**Calculated volume per atom and density of crystals of space group I-42m**

For 12 crystals of space group I-42m, the volume per atom and density come from calculations with MACE-MPA-0+D3(BJ) in MACE. The table collects them. The mean atomic mass column is not computed. It is fixed by the chemical formula. The calculations give no answer on whether all these crystals can be made. Some of them are only hypothetical.

```
crystal    volume per atom (Å³)  density (g/cm³)  mean atomic mass (u)
Hf3SnO8                   11.23            9.636                 65.18
LuScAl2O6                  9.52            6.451                 36.99
SrHfAl2O6                 10.18            6.785                 41.61
Cu2ZnSnS4                 19.59            4.656                 54.93
Zr2TiSnO8                 11.20            5.892                 39.75
Rb3NbS4                   38.97            2.544                 59.69
BaHfAl2O6                 10.88            7.109                 46.58
Zn2SeS                    21.09            4.758                 60.45
BaAl2SnO6                 11.24            5.998                 40.60
KYSn2O6                   12.99            5.897                 46.14
ZrHf3O8                   11.18            9.344                 62.89
ZrSn3O8                   11.68            6.818                 47.95
```

The volume per atom and the density tend to move in opposite directions. A larger volume per atom usually comes with a lower density. An exception to the trend: Hf3SnO8 has a larger volume per atom than LuScAl2O6 (11.23 Å³ against 9.52 Å³), but a higher density (9.636 g/cm³ against 6.451 g/cm³). Hf3SnO8 is denser than LuScAl2O6, although it has the larger volume per atom. Its atoms are heavier on average: 65.18 u against 36.99 u. This explains the difference. Likewise, ZrSn3O8 and Zr2TiSnO8 run against the tendency. For ZrSn3O8, the volume per atom is 11.68 Å³ and the density is 6.818 g/cm³. For Zr2TiSnO8, the values are 11.20 Å³ and 5.892 g/cm³. So ZrSn3O8 has the larger volume per atom but the higher density. The higher density of ZrSn3O8 comes from its heavier atoms. Their mean mass is 47.95 u, against 39.75 u for Zr2TiSnO8. This outweighs the larger volume per atom of ZrSn3O8. The mean density is 3.986 g/cm³ for the 3 crystals that contain sulfur, and 7.103 g/cm³ for the others. The volume per atom of Zr2TiSnO8 is 11.20 Å³, close to the 11.18 Å³ of ZrHf3O8. The density, however, is 5.892 g/cm³ for Zr2TiSnO8 and 9.344 g/cm³ for ZrHf3O8. The density ranges from 2.544 g/cm³ for Rb3NbS4 to 9.636 g/cm³ for Hf3SnO8.